## Band gap, minimum optical phonon frequency and maximum zone-centre phonon frequency without LO shift for a set of crystals of four elements

In VASP 6.6.1, we ran PBEsol calculations on 7 crystals of four elements. The table holds the resulting band gap, minimum optical phonon frequency and maximum zone-centre phonon frequency without LO shift. Keep in mind that the mean atomic mass is given by the formula. It is not an output of the calculations.

```
crystal             mean atomic mass (u)  band gap (eV)  min. optical phonon at Γ (cm⁻¹)  max. phonon at Γ, no LO shift (cm⁻¹)
Li2TaNbO6 (Fm-3m)                     38           1.94                          −226.19                                977.27
TiRuCN (P3m1)                         44           0.00                            88.25                                702.63
CoNiSiGe (Pmm2)                       55           0.00                           147.35                                359.31
Ba2LaSbO6 (R-3)                       63           4.08                            34.40                                707.48
Al3Ga2Sb4As (R3m)                     78           0.24                            32.37                                330.99
SiGePbC (P3m1)                        80           0.00                            62.15                                689.75
Li3GaPbTe4 (P-43m)                    90           0.57                            26.47                                320.84
```

Of all crystals in the table, Li2TaNbO6 has the highest maximum zone-centre phonon frequency without LO shift (977.27 cm⁻¹), and Li3GaPbTe4 has the lowest maximum zone-centre phonon frequency without LO shift (320.84 cm⁻¹). If you compare the maximum zone-centre phonon frequency without LO shift and the mean atomic mass column, you will see that a higher maximum zone-centre phonon frequency without LO shift mostly goes with a lower mean atomic mass. Not every pair fits. Take Ba2LaSbO6 (maximum zone-centre phonon frequency without LO shift 707.48 cm⁻¹, mean atomic mass 63 u) and TiRuCN (maximum zone-centre phonon frequency without LO shift 702.63 cm⁻¹, mean atomic mass 44 u): Ba2LaSbO6 has the higher maximum zone-centre phonon frequency without LO shift, yet its mean atomic mass is higher. A close maximum zone-centre phonon frequency without LO shift does not mean a close mean atomic mass. For TiRuCN, the maximum zone-centre phonon frequency without LO shift is 702.63 cm⁻¹ and the mean atomic mass 44 u, for SiGePbC the maximum zone-centre phonon frequency without LO shift is 689.75 cm⁻¹ and the mean atomic mass 80 u. The table writes imaginary phonon frequencies as negative numbers. Any such entry tells us that this form of the structure is not stable.